Volume per atom and formation energy for crystals of four elements

Below are volume per atom and formation energy for 13 crystals of four elements. The values were computed with PBE+U, using VASP 6.6.1. The mean atomic mass is not a calculated result. It follows from the formula.

| crystal | structure | volume per atom (Å³) | formation energy (eV/atom) | mean atomic mass (u) |
|---|---|---|---|---|
| Na2Ti7Mn2O19 | C2/m | 11.7 | −2.99 | 26.50 |
| MnCr2Co2O8 | C2/m | 10.7 | −1.80 | 31.14 |
| LaMnSO6 | C2/c | 12.2 | −2.27 | 35.77 |
| V2FeCu3O6 | C2/m | 11.9 | −1.68 | 37.03 |
| Rb2CoNi3F10 | P-1 | 15.4 | −2.48 | 37.25 |
| Sr4LaV5O15 | C2/m | 12.1 | −2.99 | 39.36 |
| Cd4Co6MoO16 | Fmm2 | 16.4 | −1.37 | 42.78 |
| CaPrMnO4 | Aem2 | 13.2 | −3.00 | 42.85 |
| Cs2MnAs2O7 | Cc | 22.7 | −2.00 | 48.55 |
| BaSmNi2O5 | P4/mmm | 13.2 | −2.30 | 53.90 |
| VBiO2F2 | C2/c | 14.6 | −2.54 | 54.99 |
| GaCoAu2F7 | Imma | 14.2 | −1.84 | 59.60 |
| Ca2GdGa7Ir2 | R-3m | 19.4 | −0.47 | 92.49 |

In most cases, the larger the volume per atom, the higher the mean atomic mass. Compare Rb2CoNi3F10 and BaSmNi2O5: volume per atom 15.4 Å³ against 13.2 Å³, mean atomic mass 37.25 u against 53.90 u. Here the larger volume per atom comes with a mean atomic mass that is lower. Compared with GaCoAu2F7, Cd4Co6MoO16 too has the larger volume per atom (16.4 Å³ against 14.2 Å³) but a mean atomic mass that is lower (42.78 u against 59.60 u). The volume per atom of Cs2MnAs2O7, 22.7 Å³, is the largest in the table. That of MnCr2Co2O8, 10.7 Å³, is the smallest.